**Table of maximum shift of a host atom and outward shift of the neighbours: point defects in crystals that contain palladium**

This memo covers 9 point defects in crystals that contain palladium. Their maximum shift of a host atom and outward shift of the neighbours were calculated with GPAW using PBE, and the results are tabulated below.

| crystal | crystal structure | defect | max. shift of a host atom (Å) | mean outward shift of neighbours (Å) |
|---|---|---|---|---|
| PdSeO3 | – | O vacancy (3-fold site), sheet, cell of 19 atoms | 0.398 | -0.31 |
| Cs2PdCl4 | P4/mmm | Cl vacancy, cell of 27 atoms | 0.312 | 0.19 |
| LaGa6Pd | P4/mmm | Pd-on-Ga antisite (next to 3 Ga and 2 Pd), cell of 32 atoms | 0.168 | 0.00 |
| PdSe2 | Pa-3 | Se-on-Pd antisite, cell of 24 atoms | 0.147 | 0.15 |
| V2FePd | P4/mmm | V-on-Fe antisite, cell of 32 atoms | 0.136 | 0.04 |
| LaPd3Se4 | Pm-3n | Pd-on-Se antisite, cell of 32 atoms | 0.104 | 0.10 |
| Li2InPd | F-43m | In-on-Li antisite (next to 4 In and 4 Li), cell of 32 atoms | 0.100 | 0.09 |
| InPd | P4/mmm | Pd vacancy, +1% biaxial strain in the (001) plane, cell of 31 atoms | 0.052 | -0.05 |
| Pd | fcc | Pd vacancy, cell of 26 atoms | 0.043 | -0.04 |

No clear trend links maximum shift of a host atom with outward shift of the neighbours across these crystals. The maximum shift of a host atom ranges from 0.043 Å for the Pd vacancy in Pd to 0.398 Å for the O vacancy in PdSeO3.